Listed here are 15 point defects in crystals that contain carbon together with their maximum shift of a host atom and outward shift of the neighbours, each obtained from an r2SCAN calculation in the unnamed plane-wave code.

```
crystal     crystal structure                                                                      defect  max. shift of a host atom (Å)  mean outward shift of neighbours (Å)
Si7Ge4C                    Cm                                  Si vacancy (site 1 of 7), cell of 35 atoms                           0.95                                 −0.39
HfMoSi2C4                P3m1                         C vacancy (next to 1 Mo and 3 Si), cell of 31 atoms                           0.51                                 −0.16
WMoC                 P2_12_12                                                 W vacancy, cell of 23 atoms                           0.12                                 −0.06
Si4GeC3                 P-4m2                                         Si-on-Ge antisite, cell of 32 atoms                           0.04                                 −0.04
Hf3W3C5                    Cm                            W-on-Hf antisite (site 2 of 2), cell of 33 atoms                           0.08                                 −0.03
LaB5C                    P4mm                                                 C vacancy, cell of 55 atoms                           0.17                                  0.00
Ta6C2N                   P312                                   C vacancy (site 2 of 2), cell of 26 atoms                           0.04                                  0.01
Si4Ge3C                 P-42m  Ge-on-Si antisite, −3% biaxial strain in the (001) plane, cell of 32 atoms                           0.06                                  0.06
HC2N3                  Cmc2_1                                                 H vacancy, cell of 47 atoms                           0.15                                  0.07
ZrTa2C3                 P-3m1                                                Ta vacancy, cell of 23 atoms                           0.08                                  0.07
Zr5C3N2                  R-3m                                  Zr vacancy (site 2 of 3), cell of 39 atoms                           0.13                                  0.11
Hf3Ti3C2N4                 Cm                         C vacancy (next to 2 Hf and 4 Ti), cell of 35 atoms                           0.22                                  0.14
Nb2AsC               P6_3/mmc                                          As-on-C antisite, cell of 32 atoms                           0.23                                  0.23
Si6GeC5                  Pmm2                            Ge-on-C antisite (site 1 of 3), cell of 48 atoms                           0.41                                  0.30
Si5Ge3SnC3                 Cm                                  C vacancy (next to 3 Si), cell of 23 atoms                           0.77                                  0.53
```

The 6 crystals that contain silicon have a mean maximum shift of a host atom of 0.46 Å, while the remaining ones average 0.14 Å. No consistent pattern links the outward shift of the neighbours to the maximum shift of a host atom among these crystals.